Lattice parameter b, volume per atom and density of crystals of space group Immm

The table listed the lattice parameter b, volume per atom and density of 7 crystals of space group Immm, calculated with SOGGA in VASP 6.6.1.

```
crystal  b (Å)  volume per atom (Å³)  density (g/cm³)
Hf3AlN2  5.185                 14.39            11.36
Hf3GaN2  4.996                 13.86            12.65
Hf3BN2   4.562                 11.98            13.26
Hf3SiO8  6.548                 11.12             8.60
W3SiO8   6.290                 10.10             9.69
HfSi3O8  6.028                  9.00             6.01
WSi3O8   5.970                  8.73             6.28
```

The largest volume per atom was calculated for Hf3AlN2, at 14.39 Å³, and the smallest volume per atom for WSi3O8, at 8.73 Å³. A larger volume per atom mostly went together with a higher density.

Compared with Hf3BN2, Hf3AlN2 had a larger volume per atom, 14.39 Å³ against 11.98 Å³, but a lower density, 11.36 g/cm³ against 13.26 g/cm³, contrary to the tendency. The density of each crystal followed from its mean atomic mass in u divided by its volume per atom in Å³, times 1.6605 for a result in g/cm³. Divided into the 4 crystals that contain oxygen and the remaining ones, the table gave mean values of volume per atom of 9.74 Å³ and 13.41 Å³.